# Crystals of space group P-43m: transverse speed of sound, volume per atom, shear modulus and density

Listed: transverse speed of sound, volume per atom, shear modulus and density of 10 crystals of space group P-43m, computed with PBEsol+D3 in SIESTA 5.4.2.

```
crystal   transverse speed of sound (km/s)  volume per atom (Å³)  shear modulus (GPa)  density (g/cm³)
Zn4SO3                                 2.7                 13.26                 39.6            5.348
Zn4S3O                                 2.7                 17.02                 34.0            4.558
Zn4TeSe3                               2.0                 23.60                 22.4            5.507
Ga3BAs4                                3.1                 20.12                 51.6            5.361
Mg4TeSe3                               2.0                 27.59                 14.3            3.474
Ga3InAs4                               2.6                 23.96                 37.4            5.404
Ga3AlAs4                               2.9                 22.73                 41.7            4.894
Ca4H7F                                 4.1                 12.69                 34.3            2.032
Cd4TeSe3                               1.5                 28.95                 13.7            5.837
Ca4H3F5                                3.7                 13.01                 38.2            2.748
```

Of all entries, Ca4H7F has the highest transverse speed of sound (4.1 km/s) and Cd4TeSe3 the lowest (1.5 km/s). A larger volume per atom mostly goes with a lower transverse speed of sound here. Compare Ga3BAs4 (volume per atom 20.12 Å³, transverse speed of sound 3.1 km/s) with Zn4SO3 (volume per atom 13.26 Å³, transverse speed of sound 2.7 km/s). Ga3BAs4 has the larger volume per atom, yet the higher transverse speed of sound. A mean transverse speed of sound of 1.8 km/s is found for the 3 crystals that contain selenium, against 3.1 km/s for the rest.